### Point defects in crystals that contain carbon: outward shift of the neighbours, density of states near the Fermi level and defect formation energy

Calculations with PBEsol in VASP gave the outward shift of the neighbours, density of states near the Fermi level and defect formation energy of 8 point defects in crystals that contain carbon. The table below shows the results.

```
crystal   crystal structure                                                                        defect  mean outward shift of neighbours (Å)  DOS within 0.4 eV of the Fermi level (states/eV per atom)  defect formation energy (eV)
Si3Sn2C                P3m1                              C-on-Si antisite (next to 1 C), cell of 24 atoms                                 -0.34                                                      0.179                         2.051
Al3InC3               P-6m2                                           Al-on-In antisite, cell of 28 atoms                                 -0.19                                                      0.233                        -0.694
Si2GeC                  R3m                             Si-on-Ge antisite (site 1 of 2), cell of 32 atoms                                 -0.04                                                      0.205                        -0.250
Zr2HfCN2              P-3m1                                           Hf-on-Zr antisite, cell of 24 atoms                                 -0.02                                                      0.289                        -0.097
HfTaC2                 R-3m                                           Hf-on-Ta antisite, cell of 28 atoms                                  0.03                                                      0.253                        -0.650
NbSiC2                 P3m1                                    Nb vacancy (site 1 of 2), cell of 31 atoms                                  0.09                                                      0.245                         4.092
TaNbC2                P-6m2                                                  Ta vacancy, cell of 35 atoms                                  0.18                                                      0.590                         4.548
TiNbAlC               P-6m2  Al-on-C antisite, +0.5% biaxial strain in the (0001) plane, cell of 32 atoms                                  0.20                                                      0.377                         6.016
```

The density of states near the Fermi level and the outward shift of the neighbours tend to rise together. A higher density of states near the Fermi level usually goes with a larger outward shift of the neighbours. The Hf-on-Zr antisite in Zr2HfCN2 and the Nb vacancy in NbSiC2 are an exception. The Hf-on-Zr antisite in Zr2HfCN2 has the higher density of states near the Fermi level (0.289 states/eV per atom against 0.245 states/eV per atom). Yet its outward shift of the neighbours is smaller, at -0.02 Å against 0.09 Å. The smallest outward shift of the neighbours is found for the C-on-Si antisite in Si3Sn2C, with -0.34 Å. The largest is found for the Al-on-C antisite in TiNbAlC, with 0.20 Å. The defects are neutral. Their energies are for atoms exchanged with the pure elements.